Calculated values of isotopically pure lattice thermal conductivity at 300 K, shear modulus and bulk modulus follow for 18 crystals of two elements. Method: PET-OMAD-S. Program: UPET 0.3.1.

| crystal | structure | lattice thermal conductivity at 300 K, single isotopes (W/(m K)) | shear modulus (GPa) | bulk modulus (GPa) |
|---|---|---|---|---|
| MgTe2 | Pa-3 | 3 | 23.9 | 41.2 |
| SiO2 | P3_221 | 5 | 40.8 | 34.2 |
| BaS | rock salt | 6 | 23.8 | 44.8 |
| GeTe | R3m | 6 | 27.5 | 40.0 |
| CdSe | wurtzite | 8 | 14.2 | 51.3 |
| TiO2 | P2_1/c | 10 | 99.8 | 199.3 |
| Ge11Sn3 | R3m | 12 | 29.4 | 55.8 |
| MgSe | wurtzite | 13 | 11.2 | 48.8 |
| SrSe | rock salt | 13 | 26.7 | 40.5 |
| CdS | wurtzite | 15 | 16.6 | 60.2 |
| OsAs2 | Pnnm | 24 | 107.0 | 160.6 |
| Si9Sn | Imm2 | 27 | 43.0 | 80.6 |
| FeAs2 | Pnnm | 33 | 92.6 | 142.3 |
| Si7Ge5 | P3m1 | 44 | 46.0 | 78.1 |
| Si9Ge | Imm2 | 46 | 49.4 | 85.5 |
| AlAs | wurtzite | 57 | 35.3 | 70.3 |
| Be2C | antifluorite | 107 | 216.5 | 194.6 |
| BeO | P4_2/mnm | 183 | 115.5 | 198.6 |

Of the crystals listed, BeO has the highest isotopically pure lattice thermal conductivity at 300 K (183 W/(m K)). The lowest belongs to MgTe2 (3 W/(m K)). Crystals with a higher bulk modulus mostly have a higher isotopically pure lattice thermal conductivity at 300 K as well. TiO2 and AlAs are an exception. The bulk modulus of TiO2, 199.3 GPa, exceeds that of AlAs, 70.3 GPa, yet the isotopically pure lattice thermal conductivity at 300 K of TiO2 is lower: 10 W/(m K) against 57 W/(m K).